Using SIESTA and AM05, I worked out the densities of 15 crystals of space group Imm2. The results are gathered in the table. No calculation lies behind the mean atomic mass. The formula fixes it.

```
crystal       mean atomic mass (u)  density (g/cm³)
Cs3Rb2Ca2As3                 87.46             3.83
Al3SbAs2                     58.76             3.88
SiSn                         73.40             4.47
AlIn2SbP2                    73.39             4.52
AlIn2SbAs2                   88.04             5.05
Ga4InAs5                     76.83             5.23
In3SbAsP                     95.35             5.29
Ga3SbAs2                     80.13             5.31
Ga2InAs3                     79.84             5.33
Ga2Te3                      104.45             5.41
AlIn2SbN2                    67.73             5.88
GeSb2Te3Se                  111.13             6.01
TiNb3N2                      59.10             7.51
TiMo3N2                      60.62             8.62
TiW3N2                      104.57            14.74
```

Knowing the mean atomic mass of a crystal in this table does not help much in guessing its density. Down the group, the density changes without a consistent direction: AlIn2SbN2 5.88 g/cm³, AlIn2SbP2 4.52 g/cm³, AlIn2SbAs2 5.05 g/cm³.